**Calculated work function, density of states near the Fermi level and surface energy of films with (100) faces**

We calculated the work function, density of states near the Fermi level and surface energy of 8 films with (100) faces. The calculations used PW91 and were run in SIESTA.

```
crystal	crystal structure	film	work function (eV)	DOS within 0.2 eV of the Fermi level (states/eV per atom)	surface energy (J/m²)
TiCu(100)	P4/nmm	6.2 Å	3.1	1.1	2.3
HfTiN(100)	Pmn2_1	6.3 Å	2.7	1.0	2.5
TiW4(100)	C2/m	12.8 Å	4.0	0.7	3.5
LaCuSbO(100)	P4/nmm	4.1 Å	4.2	0.7	0.7
TiPdSi2(100)	Pmn2_1	7.8 Å	4.5	0.5	1.1
CuAu3Sn4(100)	C2/m	11.0 Å	4.2	0.5	0.9
Li2NiAuO4(100)	I-4m2	6.5 Å	4.8	0.4	0.4
MnO2(100)	rutile	8.9 Å	6.8	0.3	1.0
```

The work function ranges from 2.7 eV for HfTiN(100) to 6.8 eV for MnO2(100). As a tendency, the density of states near the Fermi level is lower in crystals whose work function is larger. Compare TiCu(100) with HfTiN(100). The work function is 3.1 eV for TiCu(100) and 2.7 eV for HfTiN(100). The density of states near the Fermi level is 1.1 states/eV per atom for TiCu(100) and 1.0 states/eV per atom for HfTiN(100), so it is higher for the crystal with the larger work function.